**Density of states near the Fermi level, mean nearest-neighbour distance and Fermi velocity for a set of crystals of space group R-3m**

For 9 crystals of space group R-3m, density of states near the Fermi level, mean nearest-neighbour distance and Fermi velocity were computed at the LDA level using Quantum ESPRESSO and are summarized in the table.

```json
[
  {"crystal": "ZrHfN2", "DOS within 0.2 eV of the Fermi level (states/eV per atom)": 0.30, "mean nearest-neighbour distance (Å)": 2.234, "mean Fermi velocity (×10⁵ m/s)": 8.916},
  {"crystal": "Hf2BC", "DOS within 0.2 eV of the Fermi level (states/eV per atom)": 0.38, "mean nearest-neighbour distance (Å)": 2.311, "mean Fermi velocity (×10⁵ m/s)": 5.966},
  {"crystal": "Hf2AsC", "DOS within 0.2 eV of the Fermi level (states/eV per atom)": 0.36, "mean nearest-neighbour distance (Å)": 2.398, "mean Fermi velocity (×10⁵ m/s)": 6.047},
  {"crystal": "TaS2", "DOS within 0.2 eV of the Fermi level (states/eV per atom)": 0.47, "mean nearest-neighbour distance (Å)": 2.443, "mean Fermi velocity (×10⁵ m/s)": 5.500},
  {"crystal": "NbS2", "DOS within 0.2 eV of the Fermi level (states/eV per atom)": 0.55, "mean nearest-neighbour distance (Å)": 2.449, "mean Fermi velocity (×10⁵ m/s)": 4.698},
  {"crystal": "ZrTaSi2", "DOS within 0.2 eV of the Fermi level (states/eV per atom)": 0.57, "mean nearest-neighbour distance (Å)": 2.567, "mean Fermi velocity (×10⁵ m/s)": 4.296},
  {"crystal": "TaSe2", "DOS within 0.2 eV of the Fermi level (states/eV per atom)": 0.51, "mean nearest-neighbour distance (Å)": 2.568, "mean Fermi velocity (×10⁵ m/s)": 5.523},
  {"crystal": "AlPt", "DOS within 0.2 eV of the Fermi level (states/eV per atom)": 0.26, "mean nearest-neighbour distance (Å)": 2.601, "mean Fermi velocity (×10⁵ m/s)": 9.911},
  {"crystal": "GePb", "DOS within 0.2 eV of the Fermi level (states/eV per atom)": 0.43, "mean nearest-neighbour distance (Å)": 2.682, "mean Fermi velocity (×10⁵ m/s)": 10.447}
]
```

ZrTaSi2 has the highest density of states near the Fermi level in the table (0.57 states/eV per atom), and AlPt has the lowest density of states near the Fermi level (0.26 states/eV per atom). A higher density of states near the Fermi level is mostly accompanied by a lower Fermi velocity. GePb deviates from this trend: its density of states near the Fermi level (0.43 states/eV per atom) exceeds that of ZrHfN2 (0.30 states/eV per atom), yet its Fermi velocity (10.447 ×10⁵ m/s) is higher than that of ZrHfN2 (8.916 ×10⁵ m/s). For the subset of 3 crystals that contain tantalum, the mean density of states near the Fermi level is 0.52 states/eV per atom. For the remaining crystals it is 0.38 states/eV per atom.